### Computed mean nearest-neighbour distance and surface energy for films with (11-20) faces

The table lists the calculated mean nearest-neighbour distance and surface energy of 15 films with (11-20) faces. All values were obtained with MACE-MPA-0 in MACE 0.3.16.

```
crystal          crystal structure    film  mean nearest-neighbour distance (Å)  surface energy (J/m²)
BeO(11-20)                wurtzite  13.5 Å                                1.620                   1.49
WO3(11-20)                  P6/mmm   8.6 Å                                1.915                   1.38
TaFeN2(11-20)                P-6m2   8.8 Å                                1.986                   0.73
Si2GeC(11-20)                 P3m1   8.7 Å                                2.018                   0.66
Sc2CO(11-20)                 P-6m2   3.8 Å                                2.098                   1.31
TiTaWC3(11-20)                P3m1   4.6 Å                                2.111                   2.85
AlCo2Si2(11-20)              P-3m1   7.8 Å                                2.283                   1.57
Al2AsP(11-20)                  R3m  13.8 Å                                2.374                   0.71
AlGaSbP(11-20)                 R3m   6.2 Å                                2.425                   0.49
LiNbS2(11-20)             P6_3/mmc   8.3 Å                                2.452                   1.16
Al3PtIr(11-20)                P3m1   4.2 Å                                2.498                   1.43
TiCu(11-20)                WC type   7.9 Å                                2.596                   1.50
Ti(11-20)                      hcp   4.3 Å                                2.660                   1.77
HgZnTe2(11-20)                 R3m  11.1 Å                                2.703                   0.11
RbYS2(11-20)                  R-3m   4.1 Å                                2.789                   0.42
```

The mean nearest-neighbour distance ranges from 1.620 Å for BeO(11-20) to 2.789 Å for RbYS2(11-20). The mean nearest-neighbour distance does not follow the surface energy in any clear way for these crystals.